The table lists 13 crystals of three elements. For each one it gives the band gap, elastic constant C13 and shear modulus. All values were calculated with r2SCAN in VASP 6.6.1.

| crystal | band gap (eV) | C13 (GPa) | shear modulus (GPa) |
|---|---|---|---|
| InCuO2 (R-3m) | 0.67 | 110 | 37.9 |
| Al2InBi3 (P3m1) | 0.00 | 23 | 21.5 |
| In2BiAs (P-4m2) | 0.00 | 35 | 20.7 |
| CdGeP2 (I-42d) | 1.24 | 59 | 39.2 |
| KTlCl2 (P-3m1) | 4.18 | 16 | 7.9 |
| Y2PN (P4/mmm) | 0.00 | 48 | 83.6 |
| MgHgO2 (R-3m) | 2.27 | 56 | 28.4 |
| CoPtH6 (R-3) | 0.00 | 37 | 34.2 |
| AlSbO4 (I-4) | 3.83 | 14 | 12.2 |
| SrPt2O6 (P-31m) | 0.00 | 64 | 36.6 |
| GaPO4 (I-4) | 5.53 | 23 | 20.2 |
| AlIn2P3 (P3m1) | 1.69 | 39 | 39.2 |
| Al3SbAs2 (I-4m2) | 1.49 | 51 | 40.1 |

As a rule, the shear modulus goes up with the elastic constant C13. It is a tendency, not a law. Not every crystal fits. InCuO2 has a higher elastic constant C13 than Y2PN, 110 GPa against 48 GPa. Yet its shear modulus is lower, 37.9 GPa against 83.6 GPa.

Likewise, compare MgHgO2 with AlIn2P3. The elastic constant C13 is 56 GPa for MgHgO2 and 39 GPa for AlIn2P3. The shear modulus is 28.4 GPa for MgHgO2 and 39.2 GPa for AlIn2P3. Here the crystal with the higher elastic constant C13 has the shear modulus that is lower. Y2PN has the highest shear modulus in the table, at 83.6 GPa. KTlCl2 has the lowest, at 7.9 GPa. Split the table in two. The 4 crystals that contain phosphorus average 45.5 GPa in shear modulus, the rest 26.6 GPa.